# Calculated Debye temperature, longitudinal speed of sound, density and volume per atom of crystals that contain oxygen

In the table, 7 crystals that contain oxygen are listed together with their Debye temperature, longitudinal speed of sound, density and volume per atom, obtained from CHGNet 0.3.0 calculations performed in the chgnet package.

\begin{tabular}{lrrrrr}
\hline
crystal & structure & elastic Debye temperature (K) & longitudinal speed of sound (km/s) & density (g/cm³) & volume per atom (Å³) \\
\hline
Al2O3 & R3m & 788.96 & 9.504 & 3.646 & 9.29 \\
SnSO & P2\_13 & 330.19 & 5.179 & 5.700 & 16.20 \\
W2MoO9 & P-3m1 & 531.88 & 7.255 & 5.855 & 14.36 \\
HfTi2NbO8 & Cmmm & 489.18 & 6.733 & 5.894 & 11.62 \\
TaNbVMoO8 & Cmm2 & 392.46 & 5.713 & 6.283 & 12.09 \\
RuWO5 & Amm2 & 395.92 & 6.089 & 6.399 & 13.53 \\
Ta2NbVO8 & Cmm2 & 366.70 & 5.599 & 7.244 & 12.11 \\
\hline
\end{tabular}

The ranking by longitudinal speed of sound and the ranking by Debye temperature coincide for every crystal in the table. The Debye temperatures range from 330.19 K for SnSO to 788.96 K for Al2O3.